## Calculated mean nearest-neighbour distance, refractive index and bulk modulus of crystals that contain nitrogen

Here we have calculated the mean nearest-neighbour distance, refractive index and bulk modulus for 8 crystals that contain nitrogen, using PBE+D3(BJ) as the method and VASP as the program, and collected the results in a table.

```
crystal         structure  mean nearest-neighbour distance (Å)  long-wavelength refractive index  bulk modulus (GPa)
ZrBrN                Pmmn                                2.345                               2.4                  40
ZrNCl                Pmmn                                2.296                               2.3                  42
ZrHf2TiBr4N4         Fmm2                                2.271                               2.5                  42
NbAlBr2N2              Pm                                2.188                               2.6                  56
CaMgHN             I4_1md                                2.198                               2.5                  73
AlB2PN2                Cm                                1.591                               2.4                  81
GaN           zinc blende                                1.956                               2.5                 179
GaN              wurtzite                                1.954                               2.4                 180
```

Of all the crystals listed, GaN (wurtzite) has the highest bulk modulus (180 GPa) and ZrBrN the lowest (40 GPa). As a rule of thumb for this table, a higher bulk modulus mostly comes with a smaller mean nearest-neighbour distance, even if not every pair of crystals follows it. The comparison of CaMgHN with NbAlBr2N2 goes against the trend. Although CaMgHN has the higher bulk modulus of the two, 73 GPa rather than 56 GPa, its mean nearest-neighbour distance is larger: 2.198 Å against 2.188 Å.